For this part of the work we calculated the band gap and electron affinity of 6 films with (10-10) faces, using PBEsol as implemented in VASP, and the results are collected in the table below.

```
crystal,crystal structure,film,band gap (eV),electron affinity (eV)
SiSn(10-10),P-3m1,"14.7 Å, H-capped",0.5,3.8
InN(10-10),–,"12 Å, In at the surface",0.2,5.0
GeSn(10-10),wurtzite,"3.7 Å, H-capped",1.3,3.5
ZnTe(10-10),P6_422,6.2 Å,0.9,3.8
AlAgO2(10-10),P6_3/mmc,12.5 Å,1.2,4.1
SnC(10-10),P6_3mc,"12.3 Å, H-capped",1.5,2.9
```

Among these crystals, SnC(10-10) has the largest band gap, at 1.5 eV, while InN(10-10) has the smallest, at 0.2 eV. The table suggests that a larger electron affinity goes, more often than not, with a smaller band gap. This tendency does not hold everywhere. AlAgO2(10-10) has a larger electron affinity than SiSn(10-10) (4.1 eV against 3.8 eV), yet its band gap of 1.2 eV is larger than the 0.5 eV of SiSn(10-10).